## Table of minimum optical phonon frequency, density and mean nearest-neighbour distance for crystals that contain thallium

UPET was used to calculate minimum optical phonon frequency, density and mean nearest-neighbour distance at the PET-OMAD-S level for 14 crystals that contain thallium, and the table reports the values obtained.

| crystal | structure | min. optical phonon at Γ (cm⁻¹) | density (g/cm³) | mean nearest-neighbour distance (Å) |
|---|---|---|---|---|
| TlPbI3 | cubic perovskite | -45.3 | 5.60 | 3.341 |
| LuTl3 | Cu3Au type | 54.7 | 12.93 | 3.295 |
| La2ScTl9 | P-3m1 | -33.1 | 11.31 | 3.269 |
| SrTlHg2 | Heusler | 59.6 | 10.83 | 3.256 |
| Sr2TlCdHg4 | R-3m | 27.6 | 10.46 | 3.166 |
| Sr2Zn4InTl | R-3m | 51.6 | 7.10 | 3.038 |
| LuTlSe2 | R-3m | 41.6 | 8.34 | 2.913 |
| CsNaYTlCl6 | F-43m | -56.7 | 3.73 | 2.831 |
| Tl2Ge2Br3Cl3 | P-4m2 | -103.5 | 5.14 | 2.819 |
| K2ScTlCl6 | P4/mmm | -144.9 | 2.83 | 2.747 |
| TlCd2AgSe4 | I-42m | 39.3 | 6.27 | 2.620 |
| Lu3TlC | Pm-3m | 79.2 | 11.68 | 2.557 |
| NaTlO2 | R-3m | 129.5 | 7.96 | 2.345 |
| NaTl2RhF6 | Fm-3m | 24.2 | 7.06 | 2.213 |

The highest density in the table belongs to LuTl3 (12.93 g/cm³), the lowest to K2ScTlCl6 (2.83 g/cm³). On the whole, minimum optical phonon frequency follows density. Entries with a higher density mostly show a higher minimum optical phonon frequency. The tendency does not hold for La2ScTl9 compared with Sr2Zn4InTl. Although the density of La2ScTl9 is higher (11.31 g/cm³ against 7.10 g/cm³), its minimum optical phonon frequency, -33.1 cm⁻¹, is lower than the 51.6 cm⁻¹ of Sr2Zn4InTl. For the subset of 3 crystals that contain chlorine, the average density is 3.90 g/cm³. The complementary subset averages 9.05 g/cm³. A negative value in this table is to be read as an imaginary frequency. Where one occurs, the structure is not stable in the form considered.